# Point defects in crystals that contain silicon and their computed substitution energy, change in volume per atom and distance to the site's neighbours

I calculated the substitution energy, change in volume per atom and distance to the site's neighbours of 9 point defects in crystals that contain silicon with SevenNet-0, using SevenNet, and put the results in the table below.

```
crystal    crystal structure                      defect  substitution energy (eV)  change in volume (%)  mean distance to neighbours (Å)
HfTaMoSi6                 P2   W-doped, cell of 36 atoms                       0.1                  -0.5                           2.6810
Ni8Si3Ge                  Pm  Zn-doped, cell of 24 atoms                       0.8                   1.7                           2.6147
Mg2SiO4               spinel  Sb-doped, cell of 28 atoms                       5.1                   6.4                           2.0032
WSi2                  I4/mmm  Ce-doped, cell of 27 atoms                       0.3                   4.4                           2.8012
ZrHfSi2O8              I-4m2   B-doped, cell of 36 atoms                       3.5                  -1.7                           1.5051
PtSi                    Pnma  Ir-doped, cell of 32 atoms                      -0.2                  -0.3                           2.6664
Si3Sn                  P-4m2  In-doped, cell of 32 atoms                       0.4                   0.1                           2.5832
NbSiAs                P4/nmm  Ge-doped, cell of 24 atoms                       0.4                   0.5                           2.6201
Si3N4                  Fd-3m   B-doped, cell of 28 atoms                       2.6                  -2.0                           1.7316
```

In general, the substitution energy goes down as the distance to the site's neighbours goes up. Where the distance to the site's neighbours is larger, the substitution energy tends to be lower. One case that doesn't fit is Ce-doped WSi2 compared with Ir-doped PtSi. The distance to the site's neighbours of Ce-doped WSi2 is 2.8012 Å and that of Ir-doped PtSi is 2.6664 Å, but the substitution energy of Ce-doped WSi2 (0.3 eV) is higher than the -0.2 eV of Ir-doped PtSi. Of all the entries, Ce-doped WSi2 comes out with the largest distance to the site's neighbours (2.8012 Å), while the smallest distance to the site's neighbours belongs to B-doped ZrHfSi2O8 (1.5051 Å).

The defect energies are for neutral defects, with atoms exchanged with the pure elements.